**Minimum direct gap and effective hole mass in crystals that contain boron**

The following table contains the minimum direct gap and effective hole mass of 12 crystals that contain boron. None of the values are measured. They were obtained from calculations with r2SCAN in VASP 6.6.1.

```
crystal,structure,minimum direct gap (eV),hole mass (mₑ)
Ga3BAs4,P-43m,1.186,0.170
AlB2As3,Imm2,1.168,0.243
AlBAs2,I2_12_12_1,1.204,0.284
AlB2P3,I-4m2,0.990,0.312
AlIn4BN6,P3m1,0.398,0.319
InB2PN2,P3m1,0.564,0.320
AlBPN,P3m1,1.714,0.376
AlBN2,R-3m,3.934,0.658
AlGaB2N4,Cm,4.481,0.673
Sc5BN6,R32,2.452,0.705
AlAg2BSe4,I-4,1.851,0.771
Ba2ZnB2O6,R-3m,4.472,1.365
```

Crystals with a larger minimum direct gap tend to have a larger effective hole mass as well, although the relation is not strict. The comparison of Ga3BAs4 with AlIn4BN6 runs against this pattern. Although Ga3BAs4 has a larger minimum direct gap (1.186 eV versus 0.398 eV), its effective hole mass of 0.170 mₑ is smaller than that of AlIn4BN6 (0.319 mₑ).